Using UPET with PET-OMat-S, I calculated the change in volume per atom and distance to the site's neighbours of 7 point defects in crystals that contain titanium, and these are the values.

| crystal | crystal structure | defect | change in volume (%) | mean distance to neighbours (Å) |
|---|---|---|---|---|
| PbTiO3 | P4mm | F-doped, cell of 30 atoms | -2.440 | 2.121 |
| TiTaAl2 | C2/m | Zn-doped, cell of 36 atoms | -0.191 | 2.853 |
| Ti3Au | Pm-3n | Ag-doped, cell of 32 atoms | 0.241 | 2.870 |
| ZrHfTi2Si4 | Pm | 12.5% As | 0.844 | 2.687 |
| Zr2TiNiSi4 | Pm | 12.5% Ga | 1.246 | 2.685 |
| TiAlCo2 | Heusler | Ir-doped, cell of 32 atoms | 1.367 | 2.584 |
| TiNiSi | half-Heusler | Pt-doped, cell of 24 atoms | 2.413 | 2.504 |

There is no clear pattern connecting the distance to the site's neighbours with the change in volume per atom in these data.